Here we look at 11 crystals that contain niobium. Their formation energy and density were calculated in the unnamed code with r2SCAN+rVV10, and the table below shows the results. The mean atomic mass in the table is not a result of the calculations, since it follows directly from the chemical formula.

| crystal | structure | mean atomic mass (u) | formation energy (eV/atom) | density (g/cm³) |
|---|---|---|---|---|
| Nb2Fe3Mo | R-3m | 75 | 0.21 | 9.20 |
| Nb2Co3Mo | R-3m | 76 | 0.02 | 9.43 |
| Nb6CoRh | Pm-3 | 90 | -0.15 | 9.05 |
| NbW2MoSe8 | P-6m2 | 99 | -0.73 | 7.82 |
| NbWSe3S | Pmm2 | 91 | -0.88 | 7.26 |
| TiNbW2Se4S4 | P-6m2 | 79 | -0.99 | 6.58 |
| Nb3AsP2 | C2 | 69 | -1.02 | 7.02 |
| Nb3SnPb2O9 | P-3m1 | 64 | -2.18 | 8.01 |
| Li2Nb2ZnO7 | I4/mmm | 31 | -2.37 | 4.61 |
| LiNbO3 | R-3 | 30 | -2.80 | 4.48 |
| Nb2O5 | P2/m | 38 | -2.89 | 4.59 |

On the whole, the formation energy rises along with the density: where the density is higher, the formation energy is usually higher too. Not every pair follows the trend. Compare Nb3SnPb2O9 and NbWSe3S: the density is 8.01 g/cm³ for Nb3SnPb2O9 and 7.26 g/cm³ for NbWSe3S, while the formation energy is -2.18 eV/atom and -0.88 eV/atom, so here the formation energy is lower for the crystal whose density is higher. Averaged over the 4 crystals that contain oxygen, the density comes to 5.42 g/cm³, compared with 8.05 g/cm³ for the rest of the table. The density is highest for Nb2Co3Mo, at 9.43 g/cm³, and lowest for LiNbO3, at 4.48 g/cm³.